Calculations with VASP 6.6.1 at the PBEsol level furnish the formation energy, lattice thermal conductivity at 300 K and bulk modulus of the 6 crystals of four elements collected in the following table.

```
crystal     structure  formation energy (eV/atom)  lattice thermal conductivity at 300 K (W/(m K))  bulk modulus (GPa)
NaLi2LaBi2      P-3m1                      −0.727                                             3.22               37.39
Mg2Cd2TeS3        R3m                      −0.905                                             3.93               52.26
AlTlAsP           R3m                      −0.121                                            16.00               62.84
AlIn2AsP2       I-4m2                      −0.299                                            18.12               69.00
AlGa2InP4       P-4m2                      −0.379                                            31.53               80.27
AlGa2AsP2        Imm2                      −0.416                                            36.32               80.31
```

The lattice thermal conductivity at 300 K is highest for AlGa2AsP2, with 36.32 W/(m K), and lowest for NaLi2LaBi2, with 3.22 W/(m K). Without exception, a crystal that precedes another in lattice thermal conductivity at 300 K also precedes it in bulk modulus.